Computed energy above the bulk, density of states near the Fermi level and layer spacing of selected sheets that contain bromine

For 10 sheets that contain bromine, the energy above the bulk, density of states near the Fermi level and layer spacing were calculated with rev-vdW-DF2, using VASP, and are summarised in the table.

```
crystal        form  energy above the bulk (J/m²)  DOS within 0.2 eV of the Fermi level (states/eV per atom)  layer spacing (Å)
CrBiS2Br2  2 layers                           0.2                                                      0.240               8.36
FeBr2      5 layers                           0.3                                                      0.939               6.25
VFeBr6     2 layers                           0.3                                                      1.468               6.00
TiMnS2Br2  2 layers                           0.3                                                      0.638               7.69
NiSBr      2 layers                           0.3                                                      0.634               7.73
CoSBr      4 layers                           0.3                                                      0.298               7.99
PdBr2      2 layers                           0.4                                                      1.829               5.66
AlCuPBr    2 layers                           0.4                                                      0.479               6.78
FeCoPBr    2 layers                           0.5                                                      0.695               5.19
Fe2PBr     2 layers                           0.5                                                      0.707               5.81
```

Crystals with a higher density of states near the Fermi level tend to have a smaller layer spacing, though not without exceptions. The tendency does not hold for VFeBr6 compared with FeCoPBr. With density of states near the Fermi level values of 1.468 states/eV per atom and 0.695 states/eV per atom, their layer spacings are 6.00 Å and 5.19 Å, so the layer spacing of VFeBr6 is larger.

At the ends of the range of the density of states near the Fermi level stand PdBr2 (1.829 states/eV per atom) and CrBiS2Br2 (0.240 states/eV per atom). A mean density of states near the Fermi level of 0.453 states/eV per atom is obtained for the 4 crystals that contain sulfur, compared with 1.019 states/eV per atom for the rest.